Table: formation energy and bulk modulus for crystals that contain zirconium

The table lists 9 crystals that contain zirconium. For each, the formation energy and bulk modulus come from PET-OMat-S calculations run in UPET 0.3.1.

```
crystal    structure  formation energy (eV/atom)  bulk modulus (GPa)
ZrWSi           P3m1                       0.031                 143
Zr3HfN4         C2/m                      −1.819                 240
Zr8Al4CN3      P-3m1                      −1.022                 125
Zr2Hf2CN3      P-6m2                      −1.223                 211
Zr4SiGe3        Pmm2                      −0.566                 102
ZrHfGa6         I4mm                      −0.418                  93
ZrWSi4          Amm2                      −0.270                 146
ZrHf2CN2          Pm                      −1.581                 240
ZrTa3Si2        Fmm2                      −0.594                 182
```

As a tendency, a higher formation energy goes with a lower bulk modulus. An exception is ZrWSi: its formation energy is higher than that of Zr4SiGe3 (0.031 eV/atom against −0.566 eV/atom), yet its bulk modulus is higher (143 GPa against 102 GPa). The same kind of exception occurs for ZrWSi4 and Zr8Al4CN3. Although ZrWSi4 has the higher formation energy of the two (−0.270 eV/atom against −1.022 eV/atom), its bulk modulus is higher: 146 GPa against 125 GPa. Of the crystals in the table, ZrWSi has the highest formation energy, 0.031 eV/atom, and Zr3HfN4 the lowest formation energy, −1.819 eV/atom.